### Values of surface energy and mean nearest-neighbour distance calculated for films with (010) faces that contain sulfur

The surface energy and mean nearest-neighbour distance reported here for 11 films with (010) faces that contain sulfur are calculated values. They were obtained with UPET 0.3.1, using PET-OMAD-S.

```
crystal,crystal structure,film,surface energy (J/m²),mean nearest-neighbour distance (Å)
ZrHfS4(010),P2_1/m,7.5 Å,0.9,2.4238
MgPbS2(010),Pmmn,17.1 Å,0.2,2.6232
Mg2Zn2Te3S(010),Cm,4.3 Å,0.3,2.4446
Ge5Te3S2(010),Cm,4.0 Å,0.2,2.5280
Ca2ZrSnS6(010),P2_1/c,3.5 Å,0.7,2.4708
FeS2(010),Pnnm,8.1 Å,1.4,2.1451
Pt2TeS(010),P2_1/m,7.5 Å,1.0,2.3656
Ga4CdBi4S(010),R3m,4.4 Å,0.3,2.5859
Na2Zn2S3(010),P2_1/c,10.6 Å,0.4,2.3989
BaSnS2(010),P2_1/c,17.8 Å,0.2,2.6909
Zn4SeS3(010),Cm,3.8 Å,0.4,2.2579
```

The surface energies and mean nearest-neighbour distances in the table are broadly anticorrelated: crystals with a higher surface energy mostly show a smaller mean nearest-neighbour distance. One deviation from the trend is found when ZrHfS4(010) is compared with Zn4SeS3(010): with a higher surface energy (0.9 J/m² against 0.4 J/m²), ZrHfS4(010) nevertheless has a mean nearest-neighbour distance that is larger (2.4238 Å against 2.2579 Å).